Films with (111) faces, calculated surface energy and mean nearest-neighbour distance

Surface energy and mean nearest-neighbour distance were calculated for 10 films with (111) faces with EAM in LAMMPS and are collected below.

| crystal | crystal structure | film | surface energy (J/m²) | mean nearest-neighbour distance (Å) |
|---|---|---|---|---|
| Co(111) | fcc | 4.1 Å | 3.06 | 2.501 |
| Cu3Au(111) | Cu3Au type | 6.4 Å | 1.32 | 2.574 |
| Nb(111) | bcc | 4.7 Å | 2.32 | 2.588 |
| W(111) | bcc | 10.0 Å | 3.33 | 2.682 |
| NiAu3(111) | Cu3Au type | 9.2 Å | 1.04 | 2.699 |
| Ru(111) | fcc | 17.6 Å | 2.67 | 2.714 |
| Pd(111) | fcc | 15.9 Å | 1.22 | 2.717 |
| Al(111) | fcc | 14.0 Å | 0.87 | 2.860 |
| Ag(111) | fcc | 7.0 Å | 0.62 | 2.867 |
| MgZr3(111) | Cu3Au type | 5.1 Å | 1.29 | 3.032 |

The largest mean nearest-neighbour distance belongs to MgZr3(111) (3.032 Å) and the smallest to Co(111) (2.501 Å). Crystals with a higher surface energy mostly have a smaller mean nearest-neighbour distance. W(111) vs Cu3Au(111): the surface energy of W(111) is higher (3.33 J/m² vs 1.32 J/m²), its mean nearest-neighbour distance larger (2.682 Å vs 2.574 Å). Contrary to the trend.